The table lists 13 crystals that contain chromium with their volume per atom and Poisson's ratio. Every value comes from my SevenNet-0 calculations in SevenNet.

<table>
<tr><th>crystal</th><th>structure</th><th>volume per atom (Å³)</th><th>Poisson's ratio</th></tr>
<tr><td>VCr2Sn</td><td>Heusler</td><td>14.10</td><td>0.4803</td></tr>
<tr><td>HfTaCrN3</td><td>Imm2</td><td>10.64</td><td>0.4437</td></tr>
<tr><td>CrMoSi2</td><td>P2_1</td><td>13.46</td><td>0.4192</td></tr>
<tr><td>VCr5Si2</td><td>P-4m2</td><td>11.73</td><td>0.3821</td></tr>
<tr><td>V2CrWN4</td><td>P-3m1</td><td>9.14</td><td>0.3808</td></tr>
<tr><td>CrMoN2</td><td>R-3m</td><td>9.35</td><td>0.3745</td></tr>
<tr><td>Nb2Cr2CN</td><td>P4mm</td><td>11.31</td><td>0.3715</td></tr>
<tr><td>VCr2N3</td><td>P-6m2</td><td>8.47</td><td>0.3680</td></tr>
<tr><td>Sr2CrHgS4</td><td>P4/mmm</td><td>27.51</td><td>0.3525</td></tr>
<tr><td>CrWSi4</td><td>Cmmm</td><td>12.84</td><td>0.3462</td></tr>
<tr><td>TiCrC2</td><td>Fd-3m</td><td>9.22</td><td>0.3272</td></tr>
<tr><td>Zr2Ti2CrN5</td><td>Immm</td><td>10.69</td><td>0.3212</td></tr>
<tr><td>MnCr4FeS8</td><td>F-43m</td><td>17.90</td><td>0.2708</td></tr>
</table>

The spread in Poisson's ratio is set by VCr2Sn, at 0.4803, and MnCr4FeS8, at 0.2708. In this table, volume per atom does not follow Poisson's ratio in any consistent direction. Take Sr2CrHgS4 and CrWSi4: the Poisson's ratio hardly differs (0.3525 against 0.3462), while the volume per atom goes from 27.51 Å³ to 12.84 Å³.